**Films that contain oxygen: ionisation energy and minimum direct gap**

This table covers 6 films that contain oxygen. For each crystal it gives ionisation energy and minimum direct gap. The values come from RPBE calculations run in SIESTA.

| crystal | crystal structure | film | ionisation energy (eV) | minimum direct gap (eV) |
|---|---|---|---|---|
| SiO2(100) | rutile | 10.5 Å | 8.5 | 4.37 |
| GeO2(0001) | P3_221 | 9.6 Å | 8.0 | 3.37 |
| ZnP2O6(001) | C2/c | 4.7 Å | 8.0 | 2.96 |
| TiO2(100) | P4_2/mnm | 11.5 Å | 7.2 | 2.00 |
| Ta2O5(010) | Cmmm | 19.7 Å | 5.3 | 1.87 |
| In2O3(10-11) | R-3c | 4.6 Å | 5.7 | 1.02 |

The minimum direct gap and the ionisation energy mostly rise together. Where the minimum direct gap is larger, the ionisation energy is usually higher too. Ta2O5(010) and In2O3(10-11) are an example of an exception. Although the minimum direct gap of Ta2O5(010) is larger, at 1.87 eV against 1.02 eV, its ionisation energy is lower, at 5.3 eV against 5.7 eV. The minimum direct gap is largest for SiO2(100) (4.37 eV) and smallest for In2O3(10-11) (1.02 eV).